Densities of states near the Fermi level for a set of crystals of space group Pmmm

Calculations with CP2K 2026.2 at the optB88-vdW level furnish the densities of states near the Fermi level of the 9 crystals of space group Pmmm collected in the following table. All structures had been relaxed beforehand at the r2SCAN level. It should be borne in mind that the mean atomic mass follows from the formula rather than from the calculations.

```
crystal      DOS within 0.2 eV of the Fermi level (states/eV per atom)  mean atomic mass (u)
Ti3TaSi2Ge2                                                       0.59                  65.7
ZrNbSiGe                                                          0.58                  71.2
TiAl3                                                             0.53                  32.2
Al3Ag                                                             0.31                  47.2
ZrTi2WSi4                                                         0.61                  60.4
Al3Ni                                                             0.42                  34.9
ZrTi2VSi4                                                         0.56                  43.8
ZrTi2NbSi4                                                        0.56                  49.0
ZrTi2TaSi4                                                        0.54                  60.0
```

There is a general tendency for the mean atomic mass to be higher in those crystals whose density of states near the Fermi level is higher. Compare TiAl3 with Al3Ag: the density of states near the Fermi level is higher for TiAl3 (0.53 states/eV per atom, against 0.31 states/eV per atom), whereas the mean atomic mass is lower (32.2 u, against 47.2 u). No crystal in the table exceeds ZrTi2WSi4 in density of states near the Fermi level (0.61 states/eV per atom), and none falls below Al3Ag (0.31 states/eV per atom).